**Crystals of four elements compared by formation energy, effective hole mass and band gap**

We calculated the formation energy, effective hole mass and band gap of 9 crystals of four elements with r2SCAN, using VASP 6.6.1, and collect the values below.

```
crystal     structure  formation energy (eV/atom)  hole mass (mₑ)  band gap (eV)
AlGa2In2P5         C2                      -0.483            0.25            1.7
Al6As3P2N          Cm                      -0.667            0.40            0.7
GaCd2AgS4      Pmn2_1                      -0.719            0.52            1.6
Al3GaB2N6        P3m1                      -1.094            0.80            4.1
Y2AlInN4         P3m1                      -1.180            0.48            1.5
Sc2AlInN4        P3m1                      -1.330            0.63            2.1
HfSiSn2O8        Pmmm                      -2.485            2.05            2.4
Al2PbB2O7         R32                      -2.715            3.15            5.0
BaZr2SnO6        Cmcm                      -3.141            0.69            2.8
```

The table shows a tendency for the effective hole mass to rise along with the band gap. An exception appears between AlGa2In2P5 (band gap 1.7 eV, effective hole mass 0.25 mₑ) and Y2AlInN4 (band gap 1.5 eV, effective hole mass 0.48 mₑ). The band gap is larger for AlGa2In2P5, but its effective hole mass is smaller. Crystals that contain oxygen (3 in the table) reach a mean band gap of 3.4 eV, compared with 1.9 eV for the rest. Al2PbB2O7 reaches the largest band gap in the table (5.0 eV), while Al6As3P2N has the smallest (0.7 eV).